Listed below are the electron affinity, band gap and ionisation energy of 11 films that contain fluorine. All values were obtained from calculations with PBE in CP2K. The structures used here were obtained beforehand by relaxation with PBEsol.

| crystal | crystal structure | film | electron affinity (eV) | band gap (eV) | ionisation energy (eV) |
|---|---|---|---|---|---|
| BaLiTeF(100) | P4/nmm | 6.7 Å | 2.20 | 1.6 | 3.81 |
| CsReN2F2(001) | C2/c | 12.2 Å | 3.44 | 1.7 | 5.11 |
| RbLiF2(001) | C2/c | 7.7 Å | 0.83 | 5.2 | 6.01 |
| BaZnAsF(100) | P4/nmm | 8.4 Å | 2.56 | 1.1 | 3.62 |
| LiF(110) | rock salt | 4.3 Å | 1.11 | 5.8 | 6.96 |
| Si4F(111) | – | 13 Å, H-capped, F at the surface | 5.69 | 0.9 | 6.61 |
| CsRbTiF6(11-20) | P3m1 | 6.0 Å | 2.52 | 5.0 | 7.54 |
| LiVF4(110) | I4_1/a | 6.9 Å | 4.07 | 1.0 | 5.02 |
| LuF3(10-10) | P-3m1 | 10.1 Å | 2.16 | 6.6 | 8.73 |
| SnF2(001) | P4_12_12 | 8.2 Å | 2.06 | 3.7 | 5.80 |
| SrBrF(100) | P4/nmm | 8.4 Å | 1.69 | 4.4 | 6.11 |

Crystals with a larger electron affinity mostly have a smaller band gap. CsRbTiF6(11-20) and SnF2(001) run against this tendency. Although CsRbTiF6(11-20) has the larger electron affinity (2.52 eV, compared with 2.06 eV for SnF2(001)), its band gap of 5.0 eV is larger than the 3.7 eV of SnF2(001). The electron affinity is nearly the same for BaZnAsF(100) and CsRbTiF6(11-20), at 2.56 eV and 2.52 eV. Their band gap, however, is 1.1 eV and 5.0 eV. The electron affinity ranges from 0.83 eV for RbLiF2(001) to 5.69 eV for Si4F(111).